# Net spin moments per atom of crystals of space group P-3m1

This table holds the net spin moments per atom of 18 crystals of space group P-3m1. The numbers come from PBE calculations run in GPAW 26.7.0. Before these calculations, the structures were relaxed with a different method, PBEsol. The mean atomic mass is taken from the formula. It is not a result of the calculations.

```
crystal      mean atomic mass (u)  net moment per atom (μB)
CeY2H9                      27.25                       0.1
CeLu2H9                     41.59                       0.1
Ti2VFe3                     52.37                       0.1
MnFe3Co2                    56.72                       2.0
Mn3Ga2Co6Ge                 60.87                       1.1
NiCu                        61.12                       0.2
CoCu                        61.24                       0.8
Fe5CuSe6                    68.05                       0.4
SrMn2As2                    69.47                       0.0
CoNiPd                      74.68                       0.9
Co6Ir                       77.97                       1.4
CaMn2Sb2                    78.69                       0.0
ZnFeSb2                     91.19                       0.3
MnFeTe2                     91.50                       1.2
Ni2Pt                      104.16                       0.6
CoIr                       125.58                       0.8
CrPtTe4                    126.25                       0.5
NiPt                       126.89                       0.5
```

In this table, net spin moment per atom and mean atomic mass show no clear relation.